**Films with (001) faces that contain silicon: density of states near the Fermi level and work function**

We consider 9 films with (001) faces that contain silicon. Their density of states near the Fermi level and work function, given in the table, are results of PBEsol calculations carried out in SIESTA. All structures entered the calculations in the form obtained from an earlier relaxation with PBE.

| crystal | crystal structure | film | DOS within 0.2 eV of the Fermi level (states/eV per atom) | work function (eV) |
|---|---|---|---|---|
| PtSi(001) | Pnma | 6.0 Å | 0.53 | 4.69 |
| NiPdSi2(001) | P2_1/m | 5.9 Å | 0.55 | 4.53 |
| WSi2(001) | I4/mmm | 11.8 Å | 0.52 | 4.46 |
| Ta2NbSi6(001) | C222 | 6.6 Å | 0.85 | 4.15 |
| CrMoSiGe(001) | P2_1 | 14.5 Å | 0.65 | 4.13 |
| TiSi2(001) | Fddd | 6.4 Å | 0.92 | 3.68 |
| TiNiSi(001) | Pnma | 10.5 Å | 0.84 | 3.67 |
| CaSi(001) | – | 8 Å, Ca at the surface | 0.49 | 3.09 |
| BaCaSi2(001) | – | 8 Å, Ba at the surface | 0.50 | 1.43 |

Among these crystals, TiSi2(001) has the highest density of states near the Fermi level and CaSi(001) the lowest. No consistent connection between the work function and the density of states near the Fermi level can be discerned in these data. With work functions of 4.15 eV and 4.13 eV, Ta2NbSi6(001) and CrMoSiGe(001) are almost alike in this respect, yet the density of states near the Fermi level is 0.85 states/eV per atom for the one and 0.65 states/eV per atom for the other.